Below are the distance to the site's neighbours and change in volume per atom of 15 carbon-doped crystals, each calculated with PET-OMat-S+D3(BJ) using UPET 0.3.1.

```
crystal    crystal structure                                                               defect  mean distance to neighbours (Å)  change in volume (%)
Si3Ge3N8                  R3                                            C-doped, cell of 28 atoms                             1.86                  1.06
Sc4AlN5                 R-3m                                            C-doped, cell of 40 atoms                             2.23                  0.63
Si2GeN4                  R3m                                            C-doped, cell of 28 atoms                             1.91                  1.05
SiGe5N8                   Pm                                            C-doped, cell of 28 atoms                             1.89                  1.10
GaAlN2                    Cm                                            C-doped, cell of 24 atoms                             1.94                  1.25
AlN              zinc blende                                            C-doped, cell of 54 atoms                             1.90                  0.85
As2S3                   C2/m                                            C-doped, cell of 30 atoms                             2.36                 -0.24
GaAs             zinc blende                                            C-doped, cell of 32 atoms                             2.03                 -4.10
Si5GeN8                   Cc                                            C-doped, cell of 28 atoms                             1.80                  1.15
Mg3N2               P6_3/mmc                                            C-doped, cell of 70 atoms                             2.06                  0.65
ScN                rock salt                                            C-doped, cell of 32 atoms                             2.25                  0.60
MoSe2               P6_3/mmc                                            C-doped, cell of 24 atoms                             2.03                 -0.92
Si3N4                 P6_3/m                                            C-doped, cell of 28 atoms                             1.80                  1.30
Hf2Si2SeS               P4mm                                            C-doped, cell of 24 atoms                             2.35                 -1.37
GaAlP2                   R3m  C-doped, +4.5% biaxial strain in the (0001) plane, cell of 28 atoms                             2.08                 -1.53
```

C-doped Si3N4 has the largest change in volume per atom here (1.30 %), while C-doped GaAs has the smallest (-4.10 %). As a rule, the distance to the site's neighbours is smaller where the change in volume per atom is larger, with some exceptions. C-doped ScN and C-doped GaAs do not fit the tendency. With 0.60 % against -4.10 %, C-doped ScN has the larger change in volume per atom, while its distance to the site's neighbours of 2.25 Å is larger than the 2.03 Å of C-doped GaAs. Mean change in volume per atom: 0.96 % for the 10 crystals that contain nitrogen, -1.63 % for all others.